**Calculated formation energy, mean nearest-neighbour distance and maximum zone-centre phonon frequency without LO shift of crystals that contain bismuth**

We calculated the formation energy, mean nearest-neighbour distance and maximum zone-centre phonon frequency without LO shift of 16 crystals that contain bismuth with SevenNet-0 in SevenNet and give the results in the table. A calculation of this type cannot show that a crystal can be made. Several of the crystals here are so far only on paper.

| crystal | structure | formation energy (eV/atom) | mean nearest-neighbour distance (Å) | max. phonon at Γ, no LO shift (cm⁻¹) |
|---|---|---|---|---|
| Ca2NbBiO6 | P4/mmm | -2.11 | 2.21 | 731.82 |
| LaAl2Bi5O12 | Cm | -1.96 | 2.03 | 714.45 |
| TaPb2BiO6 | R-3 | -1.78 | 2.17 | 686.05 |
| ScGe2BiO6 | Amm2 | -1.58 | 2.00 | 600.43 |
| Na6BiSbO8 | P2 | -1.55 | 2.17 | 597.70 |
| LaAg2BiSe2O2 | P4mm | -1.33 | 2.57 | 399.93 |
| LiBiO3 | R-3c | -1.22 | 1.97 | 573.26 |
| KNaBi2O6 | R3 | -1.21 | 2.22 | 536.82 |
| LaBi | rock salt | -1.06 | 3.32 | 83.03 |
| CaLaBi | I4/mmm | -0.74 | 3.26 | 129.03 |
| KCaBi | P4/nmm | -0.67 | 3.39 | 164.49 |
| SrYbMg4Bi4 | C2/m | -0.55 | 3.04 | 217.90 |
| Al3Ga2BiAs4 | R3m | -0.33 | 2.50 | 302.92 |
| In2Au3SnBi3 | P3m1 | -0.13 | 2.94 | 105.47 |
| HgRuBiP | R3m | -0.03 | 2.60 | 302.55 |
| Cr6GaBi | P-6m2 | 0.32 | 2.47 | 276.81 |

On the whole, the formation energy falls as the maximum zone-centre phonon frequency without LO shift rises: where the maximum zone-centre phonon frequency without LO shift is higher, the formation energy tends to be lower. HgRuBiP and LaBi go the other way. Although the maximum zone-centre phonon frequency without LO shift of HgRuBiP is higher (302.55 cm⁻¹ versus 83.03 cm⁻¹), its formation energy of -0.03 eV/atom is higher than the -1.06 eV/atom found for LaBi. Taking only the 8 crystals that contain oxygen, the mean formation energy comes to -1.59 eV/atom, against -0.40 eV/atom for the remaining ones.